# Table of maximum zone-centre phonon frequency without LO shift, shear modulus and transverse speed of sound for crystals that contain indium

The workflow computed maximum zone-centre phonon frequency without LO shift, shear modulus and transverse speed of sound for 15 crystals that contain indium. It used PET-MAD-S 1.6 as the method and UPET as the program. The results are collected in the following table.

| crystal | structure | max. phonon at Γ, no LO shift (cm⁻¹) | shear modulus (GPa) | transverse speed of sound (km/s) |
|---|---|---|---|---|
| Sc2AlIn3N6 | C2/m | 642 | 121.2 | 4.28 |
| InBN2 | P-4m2 | 903 | 100.6 | 3.96 |
| Sc2InBN4 | P2/m | 1564 | 58.8 | 3.66 |
| Ga2InB2As5 | I-4m2 | 589 | 52.8 | 3.11 |
| PaInRu2 | Heusler | 164 | 49.4 | 1.98 |
| ScInN2 | I-42d | 597 | 48.7 | 3.07 |
| In4PN3 | P-43m | 498 | 43.1 | 2.63 |
| Sc3GaIn2N6 | Cm | 670 | 39.4 | 2.79 |
| LiIn2Rh | Heusler | 340 | 39.2 | 2.16 |
| NaInF4 | R-3m | 490 | 28.6 | 2.48 |
| Al2In2BiAs3 | Pm | 349 | 27.4 | 2.26 |
| InAs | wurtzite | 210 | 26.9 | 2.20 |
| Al3In3Sb5P | P3m1 | 358 | 24.2 | 2.24 |
| GaIn2Sb2As | Imm2 | 155 | 23.3 | 1.84 |
| GaIn3Sb4 | Cm | 200 | 22.4 | 2.00 |

For Sc2InBN4, the maximum zone-centre phonon frequency without LO shift is 1564 cm⁻¹. No other crystal in the table reaches this value. At the other end, GaIn2Sb2As has the lowest maximum zone-centre phonon frequency without LO shift, 155 cm⁻¹. Sorting by transverse speed of sound gives a rough picture of the maximum zone-centre phonon frequency without LO shift. Crystals with a higher transverse speed of sound mostly also have a higher maximum zone-centre phonon frequency without LO shift. Compare Sc2AlIn3N6 with Sc2InBN4. The transverse speed of sound is 4.28 km/s for Sc2AlIn3N6 and 3.66 km/s for Sc2InBN4, so it is higher for Sc2AlIn3N6. The maximum zone-centre phonon frequency without LO shift is 642 cm⁻¹ for Sc2AlIn3N6 and 1564 cm⁻¹ for Sc2InBN4, which is lower for Sc2AlIn3N6. Another exception is Ga2InB2As5 compared with Sc3GaIn2N6. Ga2InB2As5 has the higher transverse speed of sound, at 3.11 km/s against 2.79 km/s. Its maximum zone-centre phonon frequency without LO shift is nonetheless lower, at 589 cm⁻¹ against 670 cm⁻¹. Consider the 3 crystals that contain boron. Their maximum zone-centre phonon frequency without LO shift averages 1019 cm⁻¹. The remaining crystals average 389 cm⁻¹.